**Results for crystals of four elements: effective hole mass and phonon-limited hole mobility at 300 K**

This page gives calculated effective hole mass and phonon-limited hole mobility at 300 K for 16 crystals of four elements. The calculations were done in VASP 6.6.1 at the r2SCAN level. For the mobility, the bands were fitted to HSE06 in VASP, and the electron–phonon couplings come from a GGA in Quantum ESPRESSO.

```
crystal    structure  hole mass (mₑ)  hole mobility at 300 K (cm²/(V s))
Sc2AlInN4         Cm            0.57                                94.4
YSc2InN4          Cm            0.66                                75.1
Al3SbAsP        Imm2            0.27                               599.9
MgZn2SeS2      I-4m2            0.48                                34.0
YSc2InN4        P4mm            0.42                               119.4
BeCdSeS         Pmm2            0.40                                62.0
Al2GaSbP2       Imm2            0.26                               671.3
B3SbAsP         Imm2            0.23                              4473.2
ZnAlAsSe         R3m            0.28                               134.4
Al2GaAsP2      I-4m2            0.28                               179.9
LiZrAlPd       F-43m            0.76                                77.4
Al2InAsP2       P3m1            0.29                               185.4
Zn2BeSeS2      I-4m2            0.41                                86.8
AlB2SbP2        P3m1            0.28                               964.1
YSc2InN4        P2/m            0.44                               121.7
AlGa2InP4       Amm2            0.27                               250.6
```

On the whole, the effective hole mass and the phonon-limited hole mobility at 300 K move in opposite directions: a larger effective hole mass tends to come with a lower phonon-limited hole mobility at 300 K. Sc2AlInN4 and BeCdSeS go the other way. Although the effective hole mass of Sc2AlInN4 (0.57 mₑ) is larger than that of BeCdSeS (0.40 mₑ), the phonon-limited hole mobility at 300 K of Sc2AlInN4 (94.4 cm²/(V s)) is higher than that of BeCdSeS (62.0 cm²/(V s)). The phonon-limited hole mobility at 300 K ranges from 34.0 cm²/(V s) for MgZn2SeS2 up to 4473.2 cm²/(V s) for B3SbAsP.